# Calculated density of states at the Fermi level, work function, mean nearest-neighbour distance and surface energy for films with (010) faces

Here are 6 films with (010) faces with their density of states at the Fermi level, work function, mean nearest-neighbour distance and surface energy, calculated with r2SCAN using the unnamed code.

| crystal | crystal structure | film | DOS at the Fermi level (states/eV per atom) | work function (eV) | mean nearest-neighbour distance (Å) | surface energy (J/m²) |
|---|---|---|---|---|---|---|
| Nb2VWO8(010) | Cmm2 | 3.4 Å | 0.20 | 4.802 | 1.94 | 1.10 |
| NiPtSi2(010) | Pmn2_1 | 10.8 Å | 0.25 | 4.943 | 2.33 | 1.91 |
| Cu5Pt(010) | C2/m | 11.8 Å | 0.32 | 4.492 | 2.53 | 1.69 |
| ZrTi2N3(010) | Immm | 8.8 Å | 0.43 | 2.451 | 2.09 | 1.50 |
| NiPtSiGe(010) | Pmc2_1 | 6.0 Å | 0.49 | 4.776 | 2.32 | 1.89 |
| TiSi2(010) | Immm | 15.4 Å | 0.52 | 4.361 | 2.61 | 1.93 |

There is a tendency for a larger work function to come with a lower density of states at the Fermi level. Against this, NiPtSi2(010) has a larger work function than Nb2VWO8(010) (4.943 eV against 4.802 eV), while its density of states at the Fermi level is higher: 0.25 states/eV per atom against 0.20 states/eV per atom.

Although Nb2VWO8(010) and NiPtSiGe(010) are nearly matched in work function (4.802 eV and 4.776 eV), their density of states at the Fermi level is quite different, 0.20 states/eV per atom for Nb2VWO8(010) and 0.49 states/eV per atom for NiPtSiGe(010). In terms of density of states at the Fermi level, the range runs from 0.20 states/eV per atom for Nb2VWO8(010) up to 0.52 states/eV per atom for TiSi2(010).